The following table gives calculated values of Fermi velocity, density and mean nearest-neighbour distance for 8 crystals of space group I4/mmm. The calculations were carried out in VASP at the optB86b-vdW level.

```
crystal  mean Fermi velocity (×10⁵ m/s)  density (g/cm³)  mean nearest-neighbour distance (Å)
In                                 14.7              7.2                               3.3145
Pt3Mo                               4.2             18.6                               2.7504
ScAg2                               5.1              7.9                               2.8963
Pt2Si                              10.6             14.8                               2.4813
ScAu2                               5.7             13.3                               2.8644
Pt2Mo                               2.3             17.3                               2.7408
Pt3Re                               5.0             21.3                               2.7515
AgPd3                               2.4             11.5                               2.7707
```

Crystals with a higher density tend to have a smaller mean nearest-neighbour distance, although the trend is not strict. One pair that departs from this trend is Pt3Re and Pt2Si. Although the density of Pt3Re is higher (21.3 g/cm³ compared with 14.8 g/cm³), its mean nearest-neighbour distance of 2.7515 Å is larger than the 2.4813 Å found for Pt2Si.

Within the table, Pt3Re has the highest density, at 21.3 g/cm³, while In has the lowest, at 7.2 g/cm³. Averaged over the 4 crystals that contain platinum, the density comes to 18.0 g/cm³, compared with 10.0 g/cm³ for the others.